Calculations with PBE in VASP supplied the maximum atomic spin moment and maximum gap near the Fermi level for the 8 point defects in crystals that contain silicon listed here. The atomic positions and cell shapes come from a prior relaxation at the PBEsol level.

| crystal | crystal structure | defect | max. spin moment of an atom (μB) | max. gap near the Fermi level (eV) |
|---|---|---|---|---|
| Cs2SiAs2 | Ibam | 12.5% Sn | 0.3 | 0.64 |
| TiSiO4 | P2/c | 12.5% N | 0.5 | 0.82 |
| ZrHf2Si3N8 | P1 | N vacancy (site 8 of 8), cell of 27 atoms | 0.2 | 1.10 |
| CdMoSiO6 | P312 | O vacancy, cell of 26 atoms | 0.7 | 1.96 |
| Si3N4 | P6_3/m | C-doped, cell of 28 atoms | 0.4 | 3.06 |
| SiGeO4 | P2_1 | F interstitial, cell of 25 atoms | 0.5 | 3.20 |
| SiO2 | Ima2 | 4.17% N | 0.5 | 3.95 |
| LuScSi2O7 | C2 | H interstitial, cell of 34 atoms | 0.3 | 5.01 |

Knowing the maximum atomic spin moment of one of these crystals says little about its maximum gap near the Fermi level. A mean maximum atomic spin moment of 0.5 μB is found for the 5 entries that contain oxygen, compared with 0.3 μB for the rest. The maximum atomic spin moment ranges from 0.2 μB for the N vacancy in ZrHf2Si3N8 to 0.7 μB for the O vacancy in CdMoSiO6.